Calculations with PBE in CP2K 2026.2 provide the maximum atomic spin moment and electron affinity of 7 films that contain oxygen, which are given in the table below. The geometries entering these calculations come from an earlier relaxation with PBEsol.

```
crystal              crystal structure                    film  max. spin moment of an atom (μB)  electron affinity (eV)
TiNiO3(0001)                       R-3                   9.0 Å                               1.5                   6.457
HfVO4(100)                        Cmmm                   6.5 Å                               1.2                   5.816
TaCrO4(110)                     I4_1md                   7.0 Å                               3.0                   5.359
TiVO4(010)                        Cmmm                   6.5 Å                               1.1                   5.322
Mg3Zn5Ni2O10(11-20)                  –  8 Å, Ni at the surface                               1.6                   4.886
MnWO4(001)                        P2/c                   5.0 Å                               4.8                   3.981
Cs2NiO2(110)                    I4/mmm                  12.3 Å                               1.1                   2.314
```

The electron affinity of TaCrO4(110), 5.359 eV, lies close to that of TiVO4(010), 5.322 eV. The maximum atomic spin moment, however, is 3.0 μB for TaCrO4(110) and 1.1 μB for TiVO4(010). In this table, the electron affinity and the maximum atomic spin moment show no clear relation.